# Comparing crystals that contain germanium by maximum zone-centre phonon frequency without LO shift, elastic constant C13 and elastic constant C12

The table below lists the maximum zone-centre phonon frequency without LO shift, elastic constant C13 and elastic constant C12 of 6 crystals that contain germanium, all calculated with PBE in SIESTA 5.4.2.

| crystal | structure | max. phonon at Γ, no LO shift (cm⁻¹) | C13 (GPa) | C12 (GPa) |
|---|---|---|---|---|
| ZnPtGe2 | P-3m1 | 232.4 | 50.71 | 73.7 |
| CaHgGeSe3 | P-6 | 295.4 | 9.02 | 32.1 |
| Mg4GeSn | P4/mmm | 313.9 | 26.59 | 24.6 |
| V2GeSn | P3m1 | 325.6 | 69.70 | 96.5 |
| Cu2GeO4 | I-42m | 640.2 | 62.50 | 118.8 |
| ZnGeN2 | R3m | 739.3 | 74.03 | 117.5 |

- The maximum zone-centre phonon frequency without LO shift spans the range from 232.4 cm⁻¹ for ZnPtGe2 to 739.3 cm⁻¹ for ZnGeN2.
- As a loose trend, the elastic constant C13 is higher in those crystals whose maximum zone-centre phonon frequency without LO shift is higher.
- The trend is not without exceptions. The maximum zone-centre phonon frequency without LO shift of CaHgGeSe3 is higher than that of ZnPtGe2, 295.4 cm⁻¹ compared with 232.4 cm⁻¹, but the elastic constant C13 of CaHgGeSe3 is lower: 9.02 GPa against 50.71 GPa.